This table gives the longitudinal speed of sound and volume per atom of 6 crystals that contain scandium. The figures were calculated, using PET-OMat-S within UPET.

```
crystal	structure	longitudinal speed of sound (km/s)	volume per atom (Å³)
ScAlB2N4	Pm	8.81	9.77
ScAl2InN4	P4/mmm	8.56	10.61
YSc4AlN6	Cm	8.77	11.59
YSc3GaN5	Cm	7.41	11.96
YScIn2N4	C2	6.54	13.13
La7Sc	P-6m2	2.46	35.76
```

- The longitudinal speed of sound and the volume per atom tend to move in opposite directions: a higher longitudinal speed of sound mostly goes with a smaller volume per atom.
- One case running against this is YSc4AlN6, whose longitudinal speed of sound (8.77 km/s) exceeds that of ScAl2InN4 (8.56 km/s) while its volume per atom (11.59 Å³) is larger than that of ScAl2InN4 (10.61 Å³).
- Averaged over the 3 crystals that contain aluminium, the volume per atom is 10.66 Å³. For the remaining crystals it is 20.28 Å³.